Density and estimated Vickers hardness across crystals of four elements

We worked through 12 crystals of four elements in UPET 0.3.1, computing the density and estimated Vickers hardness of each with PET-OMat-S, and the results went into the table below.

```
crystal,structure,density (g/cm³),estimated Vickers hardness (GPa)
Al3GaB2N6,P31m,3.9,20.7
AlGaInN3,P2_1,5.6,13.9
AlGaSbAs,P3m1,4.5,4.8
AlGa5As5N,Pm,5.0,6.3
Si4Ge5Sn2C,P3m1,4.5,4.5
Al2GaAsN2,I-4m2,4.3,8.1
AlGaInP3,P6_3mc,3.7,6.0
Si4GeSn2C5,P3m1,4.8,11.9
Si7Ge2SnC2,Cm,3.7,8.2
Ga3InAs2N2,Fmm2,5.7,6.3
InBSbP,R3m,5.2,6.3
AlGa5SbAs5,Pm,4.9,5.4
```

Between density and estimated Vickers hardness we found no clear relation in this table. The 5 crystals that contain nitrogen had a mean estimated Vickers hardness of 11.1 GPa, compared with 6.7 GPa for the others.